## Results for crystals of space group P4mm: density and mean nearest-neighbour distance

The table lists density and mean nearest-neighbour distance for 18 crystals of space group P4mm, calculated with PET-OMat-S in UPET 0.3.1. Unlike the other columns, the mean atomic mass follows from the formula alone.

<table>
<tr><th>crystal</th><th>mean atomic mass (u)</th><th>density (g/cm³)</th><th>mean nearest-neighbour distance (Å)</th></tr>
<tr><td>AlAg2Pt2As</td><td>118.0</td><td>11.04</td><td>2.577</td></tr>
<tr><td>Ag4SbAs</td><td>104.7</td><td>8.52</td><td>2.784</td></tr>
<tr><td>MnFe2Ni5Pt4</td><td>103.4</td><td>13.44</td><td>2.563</td></tr>
<tr><td>NiPtGe2</td><td>99.8</td><td>11.05</td><td>2.466</td></tr>
<tr><td>Ru4SbP</td><td>92.8</td><td>9.93</td><td>2.378</td></tr>
<tr><td>Fe3Ni3Pt2</td><td>91.7</td><td>12.17</td><td>2.565</td></tr>
<tr><td>Mn3Co3Pt2</td><td>91.5</td><td>11.54</td><td>2.553</td></tr>
<tr><td>SrZrGa4Pd4</td><td>88.3</td><td>7.74</td><td>2.624</td></tr>
<tr><td>AlCoCuPt</td><td>86.1</td><td>11.06</td><td>2.513</td></tr>
<tr><td>Fe5Co6NiPt2</td><td>77.3</td><td>10.69</td><td>2.455</td></tr>
<tr><td>Fe5CoPd3Rh</td><td>76.0</td><td>9.53</td><td>2.598</td></tr>
<tr><td>Ta3Nb3CN5</td><td>75.3</td><td>11.36</td><td>2.212</td></tr>
<tr><td>WMoSi3Ge</td><td>72.8</td><td>8.60</td><td>2.617</td></tr>
<tr><td>RbNaICl</td><td>67.7</td><td>2.85</td><td>2.990</td></tr>
<tr><td>NiBiO3</td><td>63.1</td><td>8.71</td><td>2.031</td></tr>
<tr><td>Ta3NbO10</td><td>56.8</td><td>4.87</td><td>1.924</td></tr>
<tr><td>BaYCuRuO5</td><td>52.3</td><td>6.54</td><td>2.118</td></tr>
<tr><td>Sc2V2SiGe</td><td>48.8</td><td>4.79</td><td>2.634</td></tr>
</table>

No clear link between the mean nearest-neighbour distance and the density appears here.

Calculations of this kind do not show whether all of these crystals can be made, and some exist only on paper.